# Results for crystals that contain oxygen: net spin moment per atom, density, mean nearest-neighbour distance and band gap

The table lists the net spin moment per atom, density, mean nearest-neighbour distance and band gap of 13 crystals that contain oxygen. All values were calculated with PBE in VASP.

```
crystal            net moment per atom (μB)  density (g/cm³)  mean nearest-neighbour distance (Å)  band gap (eV)
MnAlO3 (P-1)                            0.0              4.5                               1.8739           1.25
TiTaO4 (Pmn2_1)                         0.1              7.1                               1.9767           0.00
Zn2CdCuO4 (Pm)                          0.1              5.8                               2.0160           0.00
HfTiTaNbO8 (P-1)                        0.2              7.3                               2.0269           0.00
La2VAlO6 (P4/mmm)                       0.2              6.5                               2.0700           0.00
TiTa2MoO8 (Imm2)                        0.3              7.5                               2.0084           0.00
PrH3O3 (P6_3/m)                         0.3              4.6                               1.1969           0.31
Sr3FeWO7 (I4mm)                         0.3              6.1                               2.1076           0.00
MnSe2O6 (P2_1/c)                        0.3              3.9                               1.7640           1.44
Pr2CuO4 (I4/mmm)                        0.5              7.2                               2.1892           0.00
MoO2 (I4/m)                             0.7              4.9                               2.0088           0.00
PrClO (P4/nmm)                          0.7              5.7                               2.6176           0.00
MnO2 (I4_1/amd)                         1.0              4.6                               1.8925           0.00
```

For PrClO, the mean nearest-neighbour distance is 2.6176 Å. No other crystal here reaches that. At the other end stands PrH3O3, with 1.1969 Å. The mean nearest-neighbour distance tends to fall as the band gap rises. It is mostly smaller where the band gap is larger. Check MnAlO3 and PrH3O3 for yourself. MnAlO3 has the larger band gap (1.25 eV, against 0.31 eV for PrH3O3), yet its mean nearest-neighbour distance (1.8739 Å) is larger than that of PrH3O3 (1.1969 Å).

Whether all of these crystals can be made is not shown by such calculations. Some have never been more than hypothetical.